**Maximum shift of a host atom and defect formation energy for hydrogen interstitials**

The table below gives the maximum shift of a host atom and defect formation energy of 7 hydrogen interstitials, which I calculated with PBE+D3(BJ) in VASP 6.6.1.

| crystal | crystal structure | defect | max. shift of a host atom (Å) | defect formation energy (eV) |
|---|---|---|---|---|
| GaInSeS | R3m | H interstitial, cell of 29 atoms | 0.6 | 1.319 |
| Ti2Se3S | P3m1 | H interstitial, cell of 25 atoms | 0.1 | 0.693 |
| TiBrN | Pmmn | H interstitial, cell of 25 atoms | 0.2 | 0.284 |
| TiSnSe4 | P-3m1 | H interstitial, cell of 25 atoms | 0.2 | 0.416 |
| NbS2 | P6_3/mmc | H interstitial, cell of 25 atoms | 0.0 | -0.476 |
| HfTiSe2S2 | P-3m1 | H interstitial, cell of 25 atoms | 0.1 | 0.200 |
| Te | P3_121 | H interstitial, cell of 28 atoms | 0.4 | 0.994 |

I see a general tendency for maximum shift of a host atom and defect formation energy to increase together. The H interstitial in TiBrN goes against this. Its maximum shift of a host atom is larger than that of the H interstitial in Ti2Se3S (0.2 Å against 0.1 Å), yet its defect formation energy is lower (0.284 eV against 0.693 eV). At the top end of maximum shift of a host atom is the H interstitial in GaInSeS with 0.6 Å. At the bottom end is the H interstitial in NbS2 with 0.0 Å. Mean maximum shift of a host atom: 0.2 Å for the 4 crystals that contain titanium, 0.3 Å for the rest. The defects are neutral, and their energies are for atoms exchanged with the pure elements.